This table contains 12 crystals of space group R-3m. Their density of states near the Fermi level and formation energy were not taken from experiment but calculated with PBE in VASP 6.6.1.

| crystal | DOS within 0.2 eV of the Fermi level (states/eV per atom) | formation energy (eV/atom) |
|---|---|---|
| Zr2Hf2C3N | 0.17 | -1.21 |
| Hf4WC5 | 0.20 | -0.81 |
| HfNb4C5 | 0.26 | -0.71 |
| Zn2BiBr | 0.33 | -0.09 |
| Ti3Nb2N5 | 0.41 | -1.45 |
| In4AuIr | 0.43 | -0.21 |
| InPb | 0.47 | 0.00 |
| HgPSe2 | 0.50 | 0.10 |
| In2Ni3 | 0.51 | -0.14 |
| Zn4C3 | 0.62 | 1.14 |
| TiNbAl2Ni4 | 0.84 | -0.54 |
| Co2Cu3 | 0.87 | 0.12 |

For most crystals in the table, a higher density of states near the Fermi level is accompanied by a higher formation energy. An exception to this tendency is TiNbAl2Ni4: its density of states near the Fermi level is higher than that of InPb (0.84 states/eV per atom against 0.47 states/eV per atom), yet its formation energy is lower (-0.54 eV/atom against 0.00 eV/atom). Likewise, a higher density of states near the Fermi level is obtained for Ti3Nb2N5 than for Hf4WC5 (0.41 states/eV per atom against 0.20 states/eV per atom), while the formation energy of Ti3Nb2N5, at -1.45 eV/atom, is lower than the -0.81 eV/atom computed for Hf4WC5. The highest density of states near the Fermi level in the table is found for Co2Cu3 (0.87 states/eV per atom), the lowest for Zr2Hf2C3N (0.17 states/eV per atom). Averaged over the 3 crystals that contain hafnium, the density of states near the Fermi level is 0.21 states/eV per atom. For the other crystals the average is 0.55 states/eV per atom.